### Computed volume per atom and density for crystals of space group Pnma

We calculate the volume per atom and density of 14 crystals of space group Pnma with r2SCAN+SOC, using the unnamed code, and collect the values in the table below. The calculations do not produce the mean atomic mass. It comes directly from the chemical formula.

| crystal | volume per atom (Å³) | mean atomic mass (u) | density (g/cm³) |
|---|---|---|---|
| BaSi2 | 29.5 | 64.50 | 3.63 |
| PbCl2 | 26.8 | 92.70 | 5.74 |
| Al2Ru | 13.8 | 51.68 | 6.20 |
| CoSi | 11.4 | 43.51 | 6.36 |
| BaPb2 | 38.4 | 183.91 | 7.96 |
| RuSi | 13.4 | 64.58 | 7.98 |
| NiGe | 13.3 | 65.66 | 8.20 |
| BaCaPb4 | 33.8 | 167.70 | 8.23 |
| PbF2 | 16.0 | 81.73 | 8.47 |
| TlAgTe | 28.4 | 146.62 | 8.58 |
| HfO2 | 9.9 | 70.16 | 11.78 |
| PtSi | 15.0 | 111.58 | 12.32 |
| IrGe | 15.6 | 132.43 | 14.06 |
| GaIr | 15.2 | 130.97 | 14.35 |

Crystals with a higher mean atomic mass mostly have a larger volume per atom as well. The tendency does not hold between PtSi and BaSi2: the mean atomic mass is 111.58 u for PtSi and 64.50 u for BaSi2, but the volume per atom is 15.0 Å³ for PtSi and 29.5 Å³ for BaSi2, so PtSi has the smaller volume per atom.

A close match in mean atomic mass (64.50 u for BaSi2, 65.66 u for NiGe) comes with a clear difference in volume per atom (29.5 Å³ for BaSi2, 13.3 Å³ for NiGe). BaPb2 has the largest volume per atom in the table, at 38.4 Å³, and HfO2 the smallest, at 9.9 Å³.